The following table collects the calculated mean nearest-neighbour distance, transverse speed of sound and formation energy of 6 crystals of space group Cmcm that contain nickel. The calculations were carried out in VASP at the PBEsol level.

```
crystal  mean nearest-neighbour distance (Å)  transverse speed of sound (km/s)  formation energy (eV/atom)
Ni2W                                    2.51                              2.75                     -0.1079
NiB                                     1.94                              3.99                     -0.3029
Al2Ni                                   2.51                              2.59                     -0.3538
K2NiAs2                                 2.71                              1.89                     -0.4025
ZrNi                                    2.62                              2.14                     -0.4753
HfNi                                    2.60                              1.65                     -0.5276
```

The transverse speed of sound and the formation energy tend to rise together across the table. A counterexample is provided by NiB and Ni2W. The transverse speed of sound is 3.99 km/s for NiB and 2.75 km/s for Ni2W, so that of NiB is higher. The formation energy is -0.3029 eV/atom for NiB and -0.1079 eV/atom for Ni2W, so that of NiB is lower.